**Calculated density and effective hole mass for crystals of space group R3m that contain nitrogen**

Here we have 7 crystals of space group R3m that contain nitrogen, and for each one the table lists the density and effective hole mass, which we calculated with r2SCAN in GPAW.

| crystal | density (g/cm³) | hole mass (mₑ) |
|---|---|---|
| AlGa3P3N | 3.99 | 0.27 |
| B2PN | 3.14 | 0.29 |
| ZnSiN2 | 4.81 | 0.69 |
| AgCNO | 4.18 | 1.25 |
| NaGeNO | 2.95 | 1.38 |
| NaCNO | 1.94 | 2.38 |
| KNO3 | 2.24 | 3.50 |

The density spans from 1.94 g/cm³ for NaCNO up to 4.81 g/cm³ for ZnSiN2. Now compare effective hole mass with density: crystals with a larger effective hole mass mostly have a lower density. Against the trend, ZnSiN2 has a larger effective hole mass than AlGa3P3N, 0.69 mₑ against 0.27 mₑ, and a density that is higher, 4.81 g/cm³ against 3.99 g/cm³. For the density, the 4 crystals that contain oxygen give a mean of 2.83 g/cm³, and all the others a mean of 3.98 g/cm³.